## Crystals that contain vanadium: net spin moment per atom and density of states near the Fermi level

Calculations with PBEsol in GPAW 26.7.0 give the net spin moment per atom and density of states near the Fermi level of the 10 crystals that contain vanadium shown in the table. Before the calculations, each structure was relaxed using rev-vdW-DF2.

| crystal | net moment per atom (μB) | DOS within 0.2 eV of the Fermi level (states/eV per atom) |
|---|---|---|
| VTeSe (P-6m2) | 0.3 | 0.66 |
| VPt2Se6 (P-3m1) | 0.1 | 0.40 |
| VSn2Se6 (P-3m1) | 0.1 | 0.39 |
| Zr2VSe6 (P-3m1) | 0.1 | 0.36 |
| VWSe3S (P3m1) | 0.1 | 0.35 |
| HfVSe2S2 (P-3m1) | 0.2 | 0.32 |
| Hf2VSe6 (P-3m1) | 0.1 | 0.30 |
| VMoTe4 (P-6m2) | 0.1 | 0.29 |
| VPt2Se3S3 (P3m1) | 0.1 | 0.29 |
| VSnSe2S2 (P-3m1) | 0.2 | 0.28 |

The density of states near the Fermi level is highest for VTeSe and lowest for VSnSe2S2, at 0.66 states/eV per atom and 0.28 states/eV per atom respectively. The density of states near the Fermi level and the net spin moment per atom show no clear relation in this table.